**Computed degree of spin polarisation near the Fermi level, net spin moment per atom and density of states near the Fermi level across crystals that contain cobalt**

Below are 13 crystals that contain cobalt with their degree of spin polarisation near the Fermi level, net spin moment per atom and density of states near the Fermi level, as calculated using Quantum ESPRESSO with PBEsol.

| crystal | structure | degree of spin polarisation (%) | net moment per atom (μB) | DOS within 0.2 eV of the Fermi level (states/eV per atom) |
|---|---|---|---|---|
| Al7Co | P-6m2 | 11.11 | 0.0 | 0.43 |
| Ti2V2Mn2FeCo | P4mm | 30.89 | 0.1 | 0.62 |
| Al2CoPt | Heusler | 17.98 | 0.2 | 0.46 |
| TiCrCo2Sb2 | R3m | 99.95 | 0.3 | 0.55 |
| SrCoO3 | cubic perovskite | 74.29 | 0.5 | 0.65 |
| CoAg2 | CdI2 type | 69.96 | 0.6 | 0.93 |
| Co5Re3 | Pmm2 | 25.79 | 0.6 | 0.95 |
| CoAg | R-3m | 74.97 | 0.9 | 1.10 |
| Co2Ni4PdPt | Pmmm | 78.14 | 0.9 | 1.42 |
| Co2Ni3Pd | P3m1 | 72.47 | 1.0 | 1.20 |
| Co3Pd | P4/mmm | 71.06 | 1.4 | 1.12 |
| FeCo2Pd | I4/mmm | 69.99 | 1.6 | 0.95 |
| Fe4Co2NiPt | Cmmm | 62.17 | 1.8 | 1.00 |

Where density of states near the Fermi level is higher, net spin moment per atom is usually larger too. One exception: Co2Ni4PdPt has the higher density of states near the Fermi level (1.42 states/eV per atom against 1.00 states/eV per atom for Fe4Co2NiPt), yet its net spin moment per atom (0.9 μB) is smaller than that of Fe4Co2NiPt (1.8 μB).

The largest net spin moment per atom in the table belongs to Fe4Co2NiPt (1.8 μB), the smallest to Al7Co (0.0 μB). Splitting the table, the 4 crystals that contain palladium average 1.2 μB in net spin moment per atom, while the remaining ones average 0.6 μB.